The table below lists the electron affinity, ionisation energy, minimum direct gap and surface energy of 8 films with (11-20) faces, calculated with PBE in GPAW.

```json
[
  {"crystal": "MgSiN2(11-20)", "crystal structure": "P3m1", "film": "4.7 Å", "electron affinity (eV)": 3.595, "ionisation energy (eV)": 5.115, "minimum direct gap (eV)": 1.56, "surface energy (J/m²)": 1.20},
  {"crystal": "AlGaInSb3(11-20)", "crystal structure": "P3m1", "film": "6.7 Å", "electron affinity (eV)": 4.514, "ionisation energy (eV)": 4.733, "minimum direct gap (eV)": 0.53, "surface energy (J/m²)": 0.45},
  {"crystal": "Ga3SbAs2(11-20)", "crystal structure": "P3m1", "film": "10.4 Å", "electron affinity (eV)": 4.061, "ionisation energy (eV)": 4.765, "minimum direct gap (eV)": 0.74, "surface energy (J/m²)": 0.47},
  {"crystal": "CdTe(11-20)", "crystal structure": "wurtzite", "film": "9.4 Å", "electron affinity (eV)": 3.869, "ionisation energy (eV)": 5.441, "minimum direct gap (eV)": 1.57, "surface energy (J/m²)": 0.17},
  {"crystal": "ZnHgSe2(11-20)", "crystal structure": "R3m", "film": "8.5 Å", "electron affinity (eV)": 4.533, "ionisation energy (eV)": 5.599, "minimum direct gap (eV)": 1.07, "surface energy (J/m²)": 0.16},
  {"crystal": "Ga2InAs3(11-20)", "crystal structure": "P3m1", "film": "4.2 Å", "electron affinity (eV)": 3.689, "ionisation energy (eV)": 5.218, "minimum direct gap (eV)": 1.73, "surface energy (J/m²)": 0.39},
  {"crystal": "ZnSiP2(11-20)", "crystal structure": "P3m1", "film": "9.5 Å", "electron affinity (eV)": 4.769, "ionisation energy (eV)": 4.934, "minimum direct gap (eV)": 0.53, "surface energy (J/m²)": 0.46},
  {"crystal": "ScCuTe2(11-20)", "crystal structure": "P3m1", "film": "4.2 Å", "electron affinity (eV)": 3.995, "ionisation energy (eV)": 5.088, "minimum direct gap (eV)": 1.09, "surface energy (J/m²)": 0.27}
]
```

Compare the minimum direct gap and electron affinity columns: a larger minimum direct gap tends to go with a smaller electron affinity. MgSiN2(11-20) and CdTe(11-20) break the rule: CdTe(11-20) has a larger minimum direct gap (1.57 eV against 1.56 eV) and still a larger electron affinity (3.869 eV against 3.595 eV).